Computed band gap, ionisation energy and electron affinity of sheets that contain titanium

The band gap, ionisation energy and electron affinity of 11 sheets that contain titanium were calculated with LDA in GPAW and are gathered in the table that follows. The crystal structures used here had been relaxed beforehand with PBE+D3(BJ).

| crystal | form | band gap (eV) | ionisation energy (eV) | electron affinity (eV) |
|---|---|---|---|---|
| TiSnF8 | 2 layers | 3.7 | 10.821 | 7.107 |
| TiCdCl6 | single layer | 1.9 | 7.963 | 6.047 |
| TiNiCl6 | single layer | 1.0 | 6.988 | 5.951 |
| Ti2CO2 | 2 layers | 0.9 | 7.016 | 6.106 |
| Hf3TiS8 | single layer | 0.6 | 6.349 | 5.788 |
| ZrHf2TiS8 | 2 layers | 0.4 | 6.343 | 5.920 |
| TiPtSnSe6 | 2 layers | 0.4 | 5.564 | 5.163 |
| Hf2TiSnS8 | single layer | 0.4 | 6.446 | 6.089 |
| TiS3 | single layer | 0.2 | 5.595 | 5.407 |
| HfTiS4 | 2 layers | 0.2 | 6.187 | 6.030 |
| TiSnSe4 | 2 layers | 0.0 | 5.731 | 5.664 |

There is a broad tendency for the ionisation energy to follow the electron affinity, so that a larger electron affinity mostly comes with a higher ionisation energy. Not every pair follows it, however. For HfTiS4 the electron affinity is 6.030 eV and for Hf3TiS8 it is 5.788 eV, so HfTiS4 has the larger electron affinity, but its ionisation energy of 6.187 eV is lower than the 6.349 eV found for Hf3TiS8. No crystal here exceeds TiSnF8 in electron affinity, and none falls below TiPtSnSe6, whose value of 5.163 eV compares with 7.107 eV for TiSnF8.